The minimum direct gap, ionisation energy and electron affinity given here for 10 films with (100) faces came from PBE+D3 calculations run in CP2K. The crystal structures had been relaxed with PBEsol before these calculations.

```
crystal,crystal structure,film,minimum direct gap (eV),ionisation energy (eV),electron affinity (eV)
KCu3S2(100),C2/m,13.2 Å,0.41,3.349,3.1
AlGaInAs3(100),Imm2,8.2 Å,1.16,4.981,4.0
Mg2SiSnN4(100),I-4,11.8 Å,0.26,5.327,5.1
Li2GeO3(100),Cmc2_1,4.8 Å,3.72,6.189,2.5
SiGeO4(100),Pmn2_1,8.3 Å,1.14,6.815,5.7
AlGaO3(100),C2/m,11.7 Å,3.15,6.859,3.7
Ga2O3(100),C2/m,17.9 Å,2.24,7.059,4.8
Al2O3(100),C2/m,11.5 Å,4.48,7.083,2.7
GeSnO4(100),Cmmm,12.9 Å,0.79,7.850,7.1
SiO2(100),I4_1/amd,3.5 Å,5.15,8.039,3.1
```

SiO2(100) came out with the largest minimum direct gap (5.15 eV), while Mg2SiSnN4(100) had the smallest (0.26 eV). Where the minimum direct gap was larger, the electron affinity was mostly smaller. Ga2O3(100) and KCu3S2(100) did not fit this. The minimum direct gap of Ga2O3(100) was larger (2.24 eV against 0.41 eV), but its electron affinity, 4.8 eV, was larger than the 3.1 eV of KCu3S2(100). Likewise, GeSnO4(100) had a larger minimum direct gap than Mg2SiSnN4(100), 0.79 eV compared with 0.26 eV. Its electron affinity, at 7.1 eV, was nevertheless larger than the 5.1 eV recorded for Mg2SiSnN4(100). Of the crystals in the table, 7 contain oxygen. Their mean minimum direct gap was 2.95 eV, against 0.61 eV for the others.